For 10 crystals that contain nickel, the degree of spin polarisation near the Fermi level and maximum atomic spin moment were obtained from WC calculations carried out in SIESTA, and the results are compiled below. The crystal structures had been relaxed beforehand with PBEsol. Mean atomic masses were obtained from the formulae rather than from the calculations.

```
crystal             degree of spin polarisation (%)  mean atomic mass (u)  max. spin moment of an atom (μB)
Co2Ni2PdPt3 (P4mm)                             64.1                115.86                               1.9
NiPd (C2/m)                                    79.7                 82.56                               0.8
Co4NiPd3 (Amm2)                                72.0                 76.71                               1.8
Ni3Pd (R-3m)                                   77.2                 70.62                               0.7
CoNi (P4/mmm)                                  72.4                 58.81                               1.6
CoNi (R-3m)                                    70.6                 58.81                               1.6
CoNi2 (CdI2 type)                              73.2                 58.77                               1.7
Co2Ni5 (Immm)                                  74.6                 58.76                               1.6
Fe2CoNi5 (Pmmm)                                54.5                 58.01                               2.7
FeNi2 (I4/mmm)                                 56.7                 57.74                               2.6
```

A broad inverse correlation between maximum atomic spin moment and degree of spin polarisation near the Fermi level is observed, with a larger maximum atomic spin moment mostly going together with a lower degree of spin polarisation near the Fermi level. One counterexample is found in CoNi2, whose maximum atomic spin moment is larger than that of CoNi (R-3m) (1.7 μB against 1.6 μB) while its degree of spin polarisation near the Fermi level is higher (73.2 % against 70.6 %). Among the crystals listed, Fe2CoNi5 exhibits the largest maximum atomic spin moment, at 2.7 μB, while Ni3Pd exhibits the smallest, at 0.7 μB. For the 4 crystals that contain palladium, the maximum atomic spin moment averages 1.3 μB, against 2.0 μB for all other entries.